Values of band gaps were computed with rSCAN in GPAW 26.7.0 for 8 crystals that contain indium. They are listed below. Before the calculations, the structures were relaxed using r2SCAN. The column of mean atomic mass is derived from the formula of each crystal rather than calculated.

\begin{tabular}{lrr}
\hline
crystal & mean atomic mass (u) & band gap (eV) \\
\hline
InCuSe2 (P-4m2) & 84.1 & 0.000 \\
In5Sb2As3 (C2) & 104.2 & 0.000 \\
In4BiP3 (P-43m) & 95.1 & 0.000 \\
AlIn3Sb2As2 (C2) & 95.6 & 0.455 \\
ScInN2 (P4/nmm) & 46.9 & 0.871 \\
Sc3InB2N6 (C2) & 29.6 & 0.922 \\
Al2GaInP4 (P3m1) & 45.3 & 1.514 \\
Sc2AlInN4 (P3m1) & 36.0 & 2.096 \\
\hline
\end{tabular}

A larger band gap usually goes together with a lower mean atomic mass in this table. The trend is broken by AlIn3Sb2As2 and InCuSe2. With 0.455 eV, AlIn3Sb2As2 has a larger band gap than InCuSe2 with 0.000 eV, but the mean atomic mass of AlIn3Sb2As2 (95.6 u) is higher than that of InCuSe2 (84.1 u). For the 3 crystals that contain aluminium, the mean band gap is 1.355 eV. The rest have a mean of 0.359 eV.